The band gaps of 11 crystals that contain sulfur are given below. These values come from calculations with r2SCAN in VASP 6.6.1. The crystal structures were relaxed beforehand with PBE. The mean atomic mass is not a calculated result. It follows directly from the chemical formula.

| crystal | structure | band gap (eV) | mean atomic mass (u) |
|---|---|---|---|
| Na2TaNbS6 | Fm-3m | 0.00 | 51 |
| Ga2SeS2 | Imm2 | 0.88 | 57 |
| RbS4I | F-43m | 0.00 | 57 |
| SrSnS3 | Pnma | 1.02 | 61 |
| RuGeS | Pmn2_1 | 0.78 | 69 |
| Sn5SeS4 | C2/m | 0.00 | 80 |
| HfS2 | P4_2/nmc | 1.03 | 81 |
| Y2PTe2S | P-3m1 | 0.00 | 83 |
| HgSbS2 | P3m1 | 0.00 | 97 |
| Pb2SeS | P4/mmm | 0.62 | 131 |
| Pb2TeS | Pm | 0.71 | 144 |

Sorting by the band gap does not put the mean atomic mass in any clear order. The two quantities appear unrelated here.